Computed values for crystals of space group Fmm2: band gap and volume per atom

With r2SCAN in VASP 6.6.1, the band gap and volume per atom were calculated for 10 crystals of space group Fmm2. The results are listed in the table. The mean atomic mass was not calculated here. It is given by the chemical formula alone.

```
crystal       mean atomic mass (u)  band gap (eV)  volume per atom (Å³)
Ag12SnSb3                      111           0.00                19.286
Ni3IrRu4                        97           0.00                12.659
Cd2SiSnAs4                      84           0.00                26.123
Co3Ir5Mo8                      119           0.00                14.077
Ti2AlNiCu12                     59           0.00                12.140
In4TeSeS2                       91           0.22                28.779
Na2HgSnTe2S2                    86           0.23                32.398
ZnIn2Te2Se2                    101           0.83                31.058
Mg2Zn2Te3Se                     80           2.04                29.306
ZrSi3O8                         25           5.41                20.468
```

Crystals with a larger volume per atom mostly have a larger band gap as well. This is a tendency, not a strict rule. Na2HgSnTe2S2 is an exception. Its volume per atom is larger than that of ZrSi3O8 (32.398 Å³ against 20.468 Å³). Yet its band gap, 0.23 eV, is smaller than that of ZrSi3O8, 5.41 eV.